## Computed maximum shift of a host atom, defect formation energy and outward shift of the neighbours for aluminium vacancies

The table below lists the maximum shift of a host atom, defect formation energy and outward shift of the neighbours of 7 aluminium vacancies, all calculated with MACE-MPA-0 in MACE.

<table>
<tr><th>crystal</th><th>crystal structure</th><th>defect</th><th>max. shift of a host atom (Å)</th><th>defect formation energy (eV)</th><th>mean outward shift of neighbours (Å)</th></tr>
<tr><td>Mg2Al3GaO8</td><td>R-3m</td><td>Al vacancy, cell of 27 atoms</td><td>0.25</td><td>11.983</td><td>0.189</td></tr>
<tr><td>MnAlFe2</td><td>Immm</td><td>Al vacancy, +0.75% biaxial strain in the (100) plane, cell of 31 atoms</td><td>0.19</td><td>2.997</td><td>−0.172</td></tr>
<tr><td>ScAl3In2N6</td><td>P3m1</td><td>Al vacancy (site 1 of 3), cell of 35 atoms</td><td>0.45</td><td>8.607</td><td>0.322</td></tr>
<tr><td>Al4GaAs5</td><td>Imm2</td><td>Al vacancy (site 1 of 2), cell of 29 atoms</td><td>0.26</td><td>3.212</td><td>−0.244</td></tr>
<tr><td>ZnAl4CdO8</td><td>Cm</td><td>Al vacancy (site 2 of 4), cell of 27 atoms</td><td>0.31</td><td>10.237</td><td>0.250</td></tr>
<tr><td>Al6Sb3AsP2</td><td>Pmm2</td><td>Al vacancy (site 1 of 6), cell of 23 atoms</td><td>0.20</td><td>4.077</td><td>−0.005</td></tr>
<tr><td>Sr5Al9</td><td>R-3m</td><td>Al vacancy (3-fold site), cell of 27 atoms</td><td>0.21</td><td>0.659</td><td>−0.084</td></tr>
</table>

Crystals with a higher defect formation energy tend to have a larger outward shift of the neighbours as well, although the trend is not without exceptions. The Al vacancy in Mg2Al3GaO8 and the Al vacancy in ScAl3In2N6 go against this trend. The Al vacancy in Mg2Al3GaO8 has the higher defect formation energy of the two (11.983 eV against 8.607 eV), yet its outward shift of the neighbours, 0.189 Å, is smaller than that of the Al vacancy in ScAl3In2N6, 0.322 Å. Of the crystals listed, the Al vacancy in Mg2Al3GaO8 has the highest defect formation energy, 11.983 eV, and the Al vacancy in Sr5Al9 the lowest, 0.659 eV. We treat the defects as neutral and give their energies for the exchange of atoms with the pure elements.